Results for films with (110) faces that contain oxygen: electron affinity and band gap

Calculations with PBEsol in SIESTA give the electron affinity and band gap of 7 films with (110) faces that contain oxygen, collected in the table. The structures used here were obtained from an earlier relaxation with PBE.

\begin{tabular}{lrrrr}
\hline
crystal & crystal structure & film & electron affinity (eV) & band gap (eV) \\
\hline
SiO2(110) & C222\_1 & 4.4 Å & 3.0 & 5.4 \\
Sc2Si2O7(110) & C2/m & 15.4 Å & 3.2 & 3.9 \\
Al2O3(110) & C2/m & 5.7 Å & 3.5 & 3.8 \\
NbBO4(110) & I4\_1/amd & 8.9 Å & 5.2 & 2.5 \\
Ba2ZnMoO6(110) & Fm-3m & 11.6 Å & 3.3 & 1.9 \\
In2Si2O7(110) & C2/m & 5.2 Å & 5.4 & 1.8 \\
In2Ge2O7(110) & C2/m & 10.6 Å & 5.9 & 1.3 \\
\hline
\end{tabular}

Crystals with a larger electron affinity tend to have a smaller band gap. The trend does not hold for Al2O3(110) and Ba2ZnMoO6(110). Although the electron affinity of Al2O3(110) is larger (3.5 eV versus 3.3 eV), its band gap, 3.8 eV, is larger than that of Ba2ZnMoO6(110), 1.9 eV. The largest electron affinity belongs to In2Ge2O7(110) (5.9 eV), the smallest to SiO2(110) (3.0 eV).